# Band gaps of crystals of two elements

We calculated the band gaps of 7 crystals of two elements with HSE06, using PySCF 2.15.1. The results are shown in the table below. These calculations did not relax the structures themselves. The structures had already been relaxed with r2SCAN+D3(BJ). The mean atomic mass is not a result of the calculations. It follows directly from the chemical formula.

```
crystal  structure  mean atomic mass (u)  band gap (eV)
CdCl2         R-3m                 61.10            4.6
TeCl2       rutile                 66.17            1.7
CdBr2         R-3m                 90.74            3.7
PI3            R-3                102.92            2.7
HgBr2         R-3m                120.13            2.4
TeI2        rutile                127.13            1.3
HgSe        P3_221                139.78            1.5
```

Of all the crystals in the table, CdCl2 has the largest band gap, at 4.6 eV, and TeI2 has the smallest band gap, at 1.3 eV. In this table, a larger band gap mostly comes with a lower mean atomic mass. We should read this as a tendency, since not every pair of crystals follows it. One exception is given by PI3 and TeCl2, with values of band gap of 2.7 eV and 1.7 eV and values of mean atomic mass of 102.92 u and 66.17 u. Here the crystal with the larger band gap, PI3, has the higher mean atomic mass.